**Data for crystals of space group I4/mmm: Poisson's ratio, minimum optical phonon frequency and maximum zone-centre phonon frequency without LO shift**

The table below lists the Poisson's ratio, minimum optical phonon frequency and maximum zone-centre phonon frequency without LO shift of 10 crystals of space group I4/mmm, as I calculated them with PBE in Quantum ESPRESSO.

```
crystal   Poisson's ratio  min. optical phonon at Γ (cm⁻¹)  max. phonon at Γ, no LO shift (cm⁻¹)
Sc2SeO2             0.370                            -29.1                                 582.1
Sc4AlN5             0.192                            -86.9                                 749.6
TiMo2               0.306                            217.1                                 258.8
Na4BrCl3            0.252                             70.7                                 179.8
Sc2AlN3             0.195                             74.9                                 698.9
Li4AgCl5            0.313                             29.4                                 341.1
Sr4Sb2O             0.225                            -43.8                                 281.3
AgAuSn              0.397                             35.8                                 136.2
AuPdSn              0.395                             49.5                                 158.7
NiCuSn              0.338                             91.9                                 220.4
```

The Poisson's ratio of AgAuSn, 0.397, is the highest in the table, and that of Sc4AlN5, 0.192, is the lowest. Where the Poisson's ratio is higher, the maximum zone-centre phonon frequency without LO shift tends to be lower. I note Sc2SeO2 and Na4BrCl3 as one departure from the rule. The Poisson's ratio of Sc2SeO2 (0.370) is higher than that of Na4BrCl3 (0.252), and still its maximum zone-centre phonon frequency without LO shift, 582.1 cm⁻¹, is higher than 179.8 cm⁻¹. For the crystals that contain tin, 3 in all, the Poisson's ratio averages 0.377, while the others average 0.265.

Negative entries in the frequency column are imaginary frequencies written with a minus sign. They show that the structure as listed is not stable.